We calculated the net spin moments per atom of 8 crystals that contain hafnium with r2SCAN, using the unnamed code, and collect the results in the table below. The geometries underlying these results were relaxed with PBE in a preceding step. The column for the mean atomic mass contains values derived from the chemical formulae, not from the calculations.

| crystal | structure | mean atomic mass (u) | net moment per atom (μB) |
|---|---|---|---|
| Hf11VO24 | Pmm2 | 67 | 0.028 |
| HfTa3Cr2N6 | Pmm2 | 76 | 0.477 |
| ZrHfMo2O8 | P2/m | 49 | 0.333 |
| HfTa3Mn2Sb2 | Pm | 134 | 0.495 |
| HfTi4Cr2N7 | R3m | 41 | 0.328 |
| HfVN2 | Ama2 | 64 | 0.238 |
| HfFeO3 | R-3 | 56 | 0.800 |
| Hf3VO8 | P-4m2 | 60 | 0.083 |

Among the crystals considered, HfFeO3 has the largest net spin moment per atom (0.800 μB), whereas Hf11VO24 has the smallest net spin moment per atom (0.028 μB). The mean atomic mass does not follow the net spin moment per atom in any clear way across the table. The 3 crystals that contain vanadium have a mean net spin moment per atom of 0.116 μB, compared with 0.487 μB for the remaining crystals.